Calculations with PBEsol in FLEUR MaX-R8.1 give the densities of states near the Fermi level shown here. The set holds 9 crystals of space group Amm2. Unlike the other values, the mean atomic mass is not computed. It is read off the formula.

| crystal | mean atomic mass (u) | DOS within 0.2 eV of the Fermi level (states/eV per atom) |
|---|---|---|
| FeNiB2 | 34.04 | 0.5 |
| FePdB2 | 45.97 | 0.4 |
| Al5Ag3 | 57.31 | 0.3 |
| FePtB2 | 68.14 | 0.4 |
| MnFeNi3Pd3 | 75.77 | 0.7 |
| TaNb2P3 | 76.61 | 0.2 |
| Zr3Ru2WSi3 | 82.66 | 0.4 |
| Cu3Au3Sn2 | 127.37 | 0.3 |
| CoIr3Ru2 | 139.62 | 1.1 |

No clear link between mean atomic mass and density of states near the Fermi level appears here. Compare MnFeNi3Pd3 with TaNb2P3. Their mean atomic mass values, 75.77 u and 76.61 u, nearly match. Their density of states near the Fermi level values, 0.7 states/eV per atom and 0.2 states/eV per atom, clearly do not.